## Calculated volume per atom and density of crystals that contain tin

Calculations with PBEsol+D4 in VASP give the volume per atom and density of the 15 crystals that contain tin listed below. The mean atomic mass is not a calculated result. It follows directly from the formula.

| crystal | structure | mean atomic mass (u) | volume per atom (Å³) | density (g/cm³) |
|---|---|---|---|---|
| CsSnI3 | cubic perovskite | 126 | 44.6 | 4.707 |
| SnTe | rock salt | 123 | 30.2 | 6.760 |
| SnTe | CsCl type | 123 | 26.4 | 7.755 |
| SnTe3 | Fm-3m | 125 | 26.4 | 7.898 |
| Sr3SnO | Pm-3m | 80 | 26.1 | 5.057 |
| SnSe | rock salt | 99 | 25.7 | 6.394 |
| Sn3Se | Cu3Au type | 109 | 24.5 | 7.363 |
| SnSe2 | CdI2 type | 92 | 24.5 | 6.258 |
| AlSn | WC type | 73 | 23.8 | 5.083 |
| CuSn3 | I4/mmm | 105 | 22.0 | 7.916 |
| SnO | P4/nmm | 67 | 16.4 | 6.811 |
| SnO2 | P4_2/mnm | 50 | 12.1 | 6.906 |
| SnO2 | rutile | 50 | 12.1 | 6.906 |
| SnO2 | Pa-3 | 50 | 11.1 | 7.549 |
| SnO2 | fluorite | 50 | 10.9 | 7.681 |

The volume per atom ranges from 10.9 Å³ for SnO2 (fluorite) to 44.6 Å³ for CsSnI3. As a rule, though not without exceptions, a larger volume per atom goes with a higher mean atomic mass in this table. Sr3SnO and CuSn3 go against the tendency. With 26.1 Å³ against 22.0 Å³, the volume per atom of Sr3SnO is larger, while its mean atomic mass, 80 u, is lower than that of CuSn3, 105 u.